Calculated values of estimated Vickers hardness, mean nearest-neighbour distance and longitudinal speed of sound for crystals that contain aluminium

We calculated the estimated Vickers hardness, mean nearest-neighbour distance and longitudinal speed of sound of 21 crystals that contain aluminium with PET-MAD-S 1.6 as implemented in UPET 0.3.1, and the values are collected in the table.

\begin{tabular}{lrrr}
\hline
crystal & estimated Vickers hardness (GPa) & mean nearest-neighbour distance (Å) & longitudinal speed of sound (km/s) \\
\hline
AlGa4Sb5 (I-4m2) & 4.16 & 2.66 & 4.048 \\
AlIn2SbAs2 (P3m1) & 3.83 & 2.58 & 4.146 \\
AlIn4As4P (R3m) & 4.22 & 2.56 & 4.383 \\
AlGa3Sb2As2 (Pmm2) & 5.29 & 2.54 & 4.534 \\
Al3GaSb2As2 (Pm) & 5.02 & 2.53 & 4.865 \\
Al2GaSb2P (Cm) & 5.18 & 2.48 & 4.962 \\
Al4In2As5P (Pm) & 5.26 & 2.46 & 5.123 \\
Al3SbAs2 (I-4m2) & 5.29 & 2.51 & 5.262 \\
Al3Ga3SbAs3P2 (Cm) & 6.14 & 2.42 & 5.384 \\
GaAl3As4 (P-43m) & 6.02 & 2.46 & 5.422 \\
Al2In3P5 (Imm2) & 5.49 & 2.43 & 5.495 \\
Al6InAs6P (Imm2) & 5.83 & 2.46 & 5.553 \\
Al2GaAs2P (I-4m2) & 6.34 & 2.42 & 5.736 \\
AlGa4P5 (Imm2) & 7.38 & 2.36 & 6.178 \\
Al3Ga2AsP4 (Cm) & 7.04 & 2.37 & 6.440 \\
Al2AsP (R3m) & 6.54 & 2.40 & 6.536 \\
Al6As3P2N (Cm) & 7.26 & 2.24 & 6.704 \\
GaAlP2 (P3m1) & 7.39 & 2.36 & 6.731 \\
Al4AsP3 (Pmm2) & 6.89 & 2.38 & 7.108 \\
Al3GaP4 (Pm) & 7.31 & 2.37 & 7.246 \\
Al3P2N (Imm2) & 10.04 & 2.07 & 8.700 \\
\hline
\end{tabular}

On the whole, the estimated Vickers hardness and the longitudinal speed of sound rose together: crystals whose estimated Vickers hardness was higher mostly also had a higher longitudinal speed of sound. An exception was AlGa4P5, whose estimated Vickers hardness of 7.38 GPa exceeded the 6.89 GPa of Al4AsP3, while its longitudinal speed of sound of 6.178 km/s was lower than the 7.108 km/s of Al4AsP3. The longitudinal speed of sound was highest for Al3P2N (8.700 km/s) and lowest for AlGa4Sb5 (4.048 km/s). A mean longitudinal speed of sound of 4.743 km/s was found for the 7 crystals that contain antimony, against 6.240 km/s for the others.